We report the electron affinity, band gap and ionisation energy of 17 films with (11-20) faces, calculated at the vdW-DF-cx level with SIESTA. Before the calculations, the structures were relaxed using PBEsol.

| crystal | crystal structure | film | electron affinity (eV) | band gap (eV) | ionisation energy (eV) |
|---|---|---|---|---|---|
| SnPbSeS(11-20) | R3m | 6.3 Å | 3.9 | 0.4 | 4.2 |
| InAgO2(11-20) | R-3m | 9.9 Å | 4.6 | 0.5 | 5.1 |
| Hf2TiSi3C6(11-20) | – | 10 Å, Ti at the surface | 3.3 | 0.5 | 3.9 |
| GaInSbAs(11-20) | P3m1 | 6.5 Å | 4.2 | 0.7 | 5.0 |
| Mg3P2(11-20) | P-3m1 | 6.2 Å | 3.8 | 0.7 | 4.5 |
| Al2Ga3SbAs4(11-20) | R3m | 8.2 Å | 4.0 | 0.9 | 4.9 |
| MgS2(11-20) | R-3m | 5.9 Å | 3.6 | 1.1 | 4.7 |
| Li2NbBiO6(11-20) | R-3 | 5.2 Å | 5.5 | 1.1 | 6.6 |
| In5SbP4(11-20) | R3m | 8.5 Å | 3.8 | 1.2 | 4.9 |
| Al3As2P(11-20) | P3m1 | 7.9 Å | 4.2 | 1.2 | 5.4 |
| InN(11-20) | wurtzite | 3.5 Å | 4.1 | 1.3 | 5.4 |
| CdPbSeS(11-20) | R3m | 8.2 Å | 3.5 | 1.3 | 4.8 |
| AlAuTe2(11-20) | R3m | 8.9 Å | 3.8 | 1.4 | 5.2 |
| AlInO3(11-20) | R3c | 10.3 Å | 4.8 | 1.8 | 6.7 |
| Al2AsP(11-20) | R3m | 3.9 Å | 3.6 | 2.1 | 5.7 |
| MgZn2CdS4(11-20) | R3m | 5.9 Å | 3.2 | 2.7 | 5.9 |
| LiNbO3(11-20) | R3c | 7.7 Å | 4.3 | 2.8 | 7.1 |

LiNbO3(11-20) shows the largest band gap in the table, at 2.8 eV, while SnPbSeS(11-20) shows the smallest, at 0.4 eV. As a general tendency, the band gap is larger in crystals whose ionisation energy is higher.

Compare InAgO2(11-20) and MgS2(11-20): the ionisation energy is higher for InAgO2(11-20) (5.1 eV against 4.7 eV), while the band gap of InAgO2(11-20) is smaller (0.5 eV against 1.1 eV). Another counterexample comes from Li2NbBiO6(11-20) and AlAuTe2(11-20). Although Li2NbBiO6(11-20) shows the higher ionisation energy of the two, at 6.6 eV against 5.2 eV, its band gap is smaller, with 1.1 eV for Li2NbBiO6(11-20) and 1.4 eV for AlAuTe2(11-20).